Net spin moments per atom of crystals of space group P-6m2

Values of net spin moments per atom for 6 crystals of space group P-6m2 are given below. They were calculated with the unnamed code at the HSE06 level. Structures were taken from an earlier relaxation with PBE. Mean atomic mass comes from the chemical formula, not from the calculations.

| crystal | mean atomic mass (u) | net moment per atom (μB) |
|---|---|---|
| Sc2Mn2N3Cl3 | 34.82 | 0.72 |
| Y2Mn2N3Cl3 | 43.61 | 0.75 |
| La2Mn2N3Cl3 | 53.61 | 0.80 |
| NiCu2Se3 | 70.45 | 0.25 |
| CoCu2Se3 | 70.49 | 0.42 |
| Mn2BiCl | 88.58 | 0.00 |

The largest net spin moment per atom is found for La2Mn2N3Cl3, with 0.80 μB. The smallest is found for Mn2BiCl, with 0.00 μB. Where the net spin moment per atom is larger, the mean atomic mass is mostly lower. An exception: La2Mn2N3Cl3 has a larger net spin moment per atom than Sc2Mn2N3Cl3 (0.80 μB against 0.72 μB), yet its mean atomic mass of 53.61 u is higher than the 34.82 u of Sc2Mn2N3Cl3. Mean net spin moment per atom: 0.76 μB for the 3 crystals that contain nitrogen, 0.22 μB for the rest.